The following table contains calculated formation energy and band gap for 12 crystals of space group Cm that contain phosphorus. The calculations were done with PBEsol in Quantum ESPRESSO 7.5. I derived the mean atomic mass from the chemical formula, not from the calculations.

| crystal | formation energy (eV/atom) | band gap (eV) | mean atomic mass (u) |
|---|---|---|---|
| AlGaIn3AsP4 | -0.29 | 0.836 | 64.00 |
| B4Sb3P | 0.27 | 0.317 | 54.94 |
| GaB2PN2 | -0.39 | 0.828 | 25.06 |
| Al3Sb3As4P2 | -0.12 | 0.227 | 67.32 |
| B8P3N5 | -0.54 | 0.986 | 15.59 |
| Ga5InSb3P3 | -0.17 | 0.000 | 76.80 |
| Ga5In2Sb5P2 | -0.12 | 0.000 | 89.21 |
| Ga4P3F3 | -1.20 | 1.916 | 42.88 |
| Ga3InAs2P2 | -0.31 | 0.662 | 66.97 |
| TaNbAs2P2 | -0.65 | 0.000 | 80.94 |
| GaIn2P3 | -0.25 | 0.738 | 65.38 |
| Ga3In3As5P | -0.22 | 0.000 | 79.93 |

Averaged over the 4 crystals that contain antimony, the band gap is 0.136 eV. For the remaining crystals, the mean is 0.746 eV. In general, the band gap is smaller where the mean atomic mass is higher, though not in every case. For GaIn2P3 and B4Sb3P, the trend is reversed: GaIn2P3 has the higher mean atomic mass of the two (65.38 u and 54.94 u), but the band gap of GaIn2P3 (0.738 eV) is larger than that of B4Sb3P (0.317 eV).